### Films with (100) faces that contain ruthenium: work function and mean nearest-neighbour distance

These are my PBEsol results from VASP for 15 films with (100) faces that contain ruthenium, listing the work function and mean nearest-neighbour distance of each.

| crystal | crystal structure | film | work function (eV) | mean nearest-neighbour distance (Å) |
|---|---|---|---|---|
| RuB2(100) | Pmmn | 8.6 Å | 5.11 | 1.8829 |
| RuPbO4(100) | P-42_1m | 7.1 Å | 5.32 | 1.9076 |
| IrRuO4(100) | P-42_1m | 6.7 Å | 5.81 | 1.9238 |
| Ru2SO3(100) | – | 9 Å, S at the surface | 5.45 | 1.9697 |
| Ru3W3Se2O10(100) | – | 10 Å, Se at the surface | 4.72 | 1.9887 |
| Ru2SiC(100) | P2_1 | 8.8 Å | 4.41 | 2.0676 |
| RuP2(100) | Pnnm | 5.1 Å | 4.92 | 2.2314 |
| Ni7RuSi4(100) | C2/m | 5.1 Å | 4.44 | 2.2721 |
| V3Co2RuSi3(100) | Imm2 | 5.8 Å | 4.51 | 2.2781 |
| Ru2SiGe(100) | P2_1 | 4.8 Å | 4.61 | 2.4169 |
| Al3Ni2Ru(100) | Cmmm | 6.1 Å | 4.87 | 2.4708 |
| Al4CuRu(100) | I422 | 11.9 Å | 4.18 | 2.4920 |
| Al6Co2RhRu3(100) | P2/m | 12.4 Å | 4.86 | 2.5017 |
| RuMo(100) | C2 | 14.0 Å | 4.36 | 2.5743 |
| Al4RuOs(100) | C2/m | 4.2 Å | 3.42 | 2.5856 |

The mean nearest-neighbour distance ranges from 1.8829 Å for RuB2(100) up to 2.5856 Å for Al4RuOs(100). As a rough trend, the entries with a larger work function have a smaller mean nearest-neighbour distance.

I'd point to Al3Ni2Ru(100) and Ru2SiC(100) as one exception. The work function is 4.87 eV for Al3Ni2Ru(100) and 4.41 eV for Ru2SiC(100), while the mean nearest-neighbour distance is 2.4708 Å for Al3Ni2Ru(100) and 2.0676 Å for Ru2SiC(100), so the mean nearest-neighbour distance of Al3Ni2Ru(100) is larger despite its larger work function. A further case is Al6Co2RhRu3(100) against Ni7RuSi4(100). Although Al6Co2RhRu3(100) has the larger work function (4.86 eV vs. 4.44 eV), the mean nearest-neighbour distance of Al6Co2RhRu3(100) is larger than that of Ni7RuSi4(100), 2.5017 Å vs. 2.2721 Å.